The net spin moments per atom of 10 crystals that contain oxygen were calculated with r2SCAN. The program was VASP. The results are in the table. The crystal structures were relaxed beforehand with PBE+U. Unlike the other values, the mean atomic mass follows directly from the formula.

```
crystal       structure  mean atomic mass (u)  net moment per atom (μB)
Ba2Ni7Hg3O14       C2/m                  58.1                     0.142
K3VGe2O7       P6_3/mmc                  32.7                     0.154
MnMoPb2O6          C2/m                  66.1                     0.000
NaV2CuO6           C2/c                  28.4                     0.000
NaV6CuO12            P2                  29.2                     0.400
Cr2NiO4          I4_1md                  32.4                     0.000
VAlO3               R-3                  25.2                     0.000
CrFeNi4O8          C2/m                  33.6                     0.429
Cs3FeNiO4          Cmcm                  64.1                     0.333
La3CrPbO8          Cmcm                  61.8                     0.077
```

In this table, knowing the mean atomic mass does not tell us much about the net spin moment per atom.